### Table of distance to the site's neighbours and change in volume per atom for point defects in crystals that contain oxygen

Listed are 13 point defects in crystals that contain oxygen with their distance to the site's neighbours and change in volume per atom, all calculated with PET-OMat-S as implemented in UPET 0.3.1.

| crystal | crystal structure | defect | mean distance to neighbours (Å) | change in volume (%) |
|---|---|---|---|---|
| Ni2SiO4 | spinel | B-doped, cell of 28 atoms | 1.54 | -3.1 |
| SrSiO3 | C2/c | Sb-doped, cell of 30 atoms | 1.99 | 2.6 |
| CrInH2O4 | Pm | Hg-doped, cell of 32 atoms | 2.35 | 1.9 |
| Mg2Zn3Cd3O8 | P3m1 | 16.7% Au | 2.30 | 1.6 |
| WMoO6 | P4mm | N-doped, cell of 32 atoms | 1.83 | 0.5 |
| LaNbO4 | I4_1/a | 10% Ce | 2.45 | -0.7 |
| TiZn2O4 | P4_322 | Sb-doped, cell of 28 atoms | 2.24 | 3.8 |
| MgCu2O3 | Pmmn | 12.5% Fe | 1.99 | 0.7 |
| TiCrO4 | Cmmm | Mn-doped, cell of 24 atoms | 1.93 | -0.5 |
| SrTiO3 | P4mm | Ca-doped, cell of 30 atoms | 2.79 | -0.4 |
| LaAlO3 | R-3c | Cu-doped, cell of 70 atoms | 2.02 | 0.9 |
| Na3BiO4 | Cmmm | 12.5% N, −0.8% biaxial strain in the (001) plane | 2.39 | 0.2 |
| HfTiO4 | Cm | 12.5% N | 2.11 | 1.3 |

The distance to the site's neighbours and the change in volume per atom show no clear relation in this table. The distances to the site's neighbours span 1.54 Å (B-doped Ni2SiO4) to 2.79 Å (Ca-doped SrTiO3).